**Films that contain tantalum: work function, surface energy and density of states near the Fermi level**

Below are work function, surface energy and density of states near the Fermi level for 8 films that contain tantalum. All values come from PBEsol calculations run in Quantum ESPRESSO.

| crystal | crystal structure | film | work function (eV) | surface energy (J/m²) | DOS within 0.2 eV of the Fermi level (states/eV per atom) |
|---|---|---|---|---|---|
| ZrTa2Ga9(100) | C2/m | 20.7 Å | 4.30 | 1.4 | 0.35 |
| Ta2AlGa(110) | Pmmm | 11.6 Å | 4.69 | 1.9 | 0.53 |
| TaSiC2(11-20) | P3m1 | 6.4 Å | 4.18 | 2.1 | 0.28 |
| TaNi2(001) | I4/mmm | 7.8 Å | 5.14 | 2.8 | 0.87 |
| TaVRu2(110) | P4/mmm | 4.1 Å | 4.56 | 2.8 | 1.25 |
| TiTa2(0001) | P-3m1 | 8.5 Å | 3.73 | 2.9 | 1.67 |
| Ta2Be(101) | I4/mcm | 5.7 Å | 4.22 | 3.1 | 1.14 |
| Ta2Co9Mo(0001) | R-3m | 6.1 Å | 5.08 | 3.1 | 1.50 |

TaNi2(001) and TiTa2(0001) mark the two ends of the range in work function, with 5.14 eV and 3.73 eV. No consistent trend connects the work functions to the surface energies in this set.